Below are 7 crystals of space group P3m1 with their elastic constant C13 and c-axis Drude plasma energy. All values were calculated with PBEsol using the unnamed code.

```
crystal   C13 (GPa)  c-axis Drude plasma energy (eV)
VMoSiC       165.88                             3.49
TaWGe        158.28                             4.41
Ta3WC2       171.34                             4.91
Hf2TaC2N     171.58                             4.98
AgRhRu2      125.35                             5.10
CuAg2Ru      100.56                             5.14
HfWN         185.63                             5.46
```

Sorting by c-axis Drude plasma energy does not bring the elastic constant C13 into any clear order. The mean elastic constant C13 is 171.75 GPa over the 3 crystals that contain tungsten and 140.84 GPa over the remainder.